The following table holds calculated minimum direct gap, electron affinity and surface energy for 14 films with (110) faces. CP2K was used with PBE for all of them.

| crystal | crystal structure | film | minimum direct gap (eV) | electron affinity (eV) | surface energy (J/m²) |
|---|---|---|---|---|---|
| Cd3Se2S(110) | Cmc2_1 | 8.5 Å | 1.652 | 4.318 | 0.3 |
| Rb2KScH6(110) | Fm-3m | 13.0 Å | 2.737 | 1.920 | 0.3 |
| LiGaTe2(110) | I-42d | 9.1 Å | 1.944 | 3.325 | 0.3 |
| GaCuSe2(110) | I-42d | 8.0 Å | 0.947 | 4.199 | 0.3 |
| HfSnS4(110) | Imma | 7.8 Å | 0.774 | 5.579 | 0.4 |
| InSb(110) | zinc blende | 7.0 Å | 0.801 | 4.238 | 0.4 |
| SnS2(110) | I-42d | 8.7 Å | 1.582 | 5.011 | 0.5 |
| TaBiO4(110) | I4_1/amd | 5.3 Å | 3.064 | 4.462 | 0.5 |
| LaH3(110) | Fm-3m | 11.8 Å | 0.872 | 2.210 | 0.6 |
| BaS(110) | rock salt | 20.2 Å | 1.922 | 1.811 | 0.7 |
| TiO2(110) | I4_1/amd | 5.4 Å | 2.806 | 4.509 | 0.9 |
| Si3GeC2(110) | C222_1 | 13.7 Å | 0.791 | 4.077 | 1.2 |
| NbNO(110) | I4_1md | 7.0 Å | 1.865 | 4.455 | 1.3 |
| BAs(110) | zinc blende | 10.1 Å | 1.668 | 4.525 | 1.5 |

Compare the electron affinity with the surface energy. No clear pattern appears. Compare TaBiO4(110) with NbNO(110). The electron affinity is almost equal, 4.462 eV against 4.455 eV. The surface energy is not, 0.5 J/m² against 1.3 J/m².